# Table of defect formation energy and maximum gap near the Fermi level for point defects in crystals that contain silver

For 12 point defects in crystals that contain silver, the table gives the defect formation energy and maximum gap near the Fermi level as calculated with PBE in Quantum ESPRESSO.

| crystal | crystal structure | defect | defect formation energy (eV) | max. gap near the Fermi level (eV) |
|---|---|---|---|---|
| Cu3AgBr4 | P-42m | Cu-on-Ag antisite, −2% biaxial strain in the (001) plane, cell of 32 atoms | 0.178 | 0.3 |
| Ag3IBr2 | P-3m1 | Ag vacancy (next to 6 Br), cell of 23 atoms | 0.234 | 0.8 |
| AgNO3 | R3c | Ag vacancy, cell of 39 atoms | 0.443 | 1.9 |
| La3AgGeS7 | P6_3 | S vacancy (site 3 of 3), cell of 23 atoms | 1.577 | 1.8 |
| LiAg3O2 | Ibam | O vacancy, cell of 23 atoms | 1.600 | 0.6 |
| Cs5AgSe3 | P-62m | Cs vacancy (3-fold site), cell of 26 atoms | 1.679 | 1.0 |
| FeAgMo2O8 | P2 | O vacancy (site 1 of 4), cell of 23 atoms | 2.780 | 0.7 |
| InAgO2 | R-3m | O vacancy, cell of 27 atoms | 2.865 | 1.0 |
| Al5AgS8 | F-43m | S vacancy (next to 4 Al), cell of 27 atoms | 3.437 | 1.2 |
| NaAgCl2 | P2/m | Na vacancy (site 2 of 2), cell of 23 atoms | 3.524 | 2.1 |
| KAgGeF6 | F-43m | Ge vacancy, cell of 35 atoms | 9.313 | 3.2 |
| LiTa2AgO6 | R3 | Ta vacancy (site 2 of 2), cell of 39 atoms | 13.199 | 2.2 |

On the whole, a higher defect formation energy goes with a larger maximum gap near the Fermi level. Compare the O vacancy in FeAgMo2O8 and the Ag vacancy in AgNO3: the first has the higher defect formation energy, 2.780 eV against 0.443 eV, but its maximum gap near the Fermi level is smaller, 0.7 eV against 1.9 eV.

Similar defect formation energies, 1.577 eV and 1.600 eV, go with clearly different maximum gaps near the Fermi level in the S vacancy in La3AgGeS7 and the O vacancy in LiAg3O2: 1.8 eV and 0.6 eV. The highest defect formation energy in the table belongs to the Ta vacancy in LiTa2AgO6, the lowest defect formation energy to the Cu-on-Ag antisite in Cu3AgBr4.